Calculated defect formation energy and maximum shift of a host atom of nitrogen vacancies

Here are the calculated defect formation energy and maximum shift of a host atom of 9 nitrogen vacancies. Method: PBEsol, run in VASP 6.6.1.

```
crystal	crystal structure	defect	defect formation energy (eV)	max. shift of a host atom (Å)
Hf5CN4	R-3m	N vacancy (site 1 of 2), cell of 29 atoms	3.52	0.08
Ba2N	R-3m	N vacancy, cell of 35 atoms	0.52	0.16
Sc3AlN4	P2/m	N vacancy (site 5 of 6), cell of 31 atoms	4.02	0.07
ScInN2	P3m1	N vacancy (next to 1 In and 3 Sc), −1% biaxial strain in the (0001) plane, cell of 35 atoms	3.23	0.24
Ga3In2N5	R3m	N vacancy (site 1 of 5), cell of 29 atoms	1.18	0.16
Ga3AlN4	Pm	N vacancy (site 3 of 4), cell of 31 atoms	4.42	0.15
TaNb2N3	P-6m2	N vacancy (next to 6 Nb), +1.5% biaxial strain in the (0001) plane, cell of 23 atoms	4.95	0.02
Si3N4	P31c	N vacancy (site 4 of 4), cell of 27 atoms	3.77	0.09
Al2GaN3	Cm	N vacancy (site 3 of 6), cell of 35 atoms	5.44	0.08
```

- The defect formation energy is highest for the N vacancy in Al2GaN3, with 5.44 eV, and lowest for the N vacancy in Ba2N, with 0.52 eV.
- In most cases, the crystal with the higher defect formation energy has the smaller maximum shift of a host atom.
- The N vacancy in Ga3AlN4 and the N vacancy in Hf5CN4 break the trend. With 4.42 eV, the defect formation energy of the N vacancy in Ga3AlN4 is higher than the 3.52 eV of the N vacancy in Hf5CN4. The maximum shift of a host atom of the N vacancy in Ga3AlN4 is larger, though: 0.15 Å against 0.08 Å.
- The 3 crystals that contain aluminium have a mean defect formation energy of 4.63 eV. For the others, the mean is 2.86 eV.

Each defect is neutral. The energies assume atoms are exchanged with the pure elements.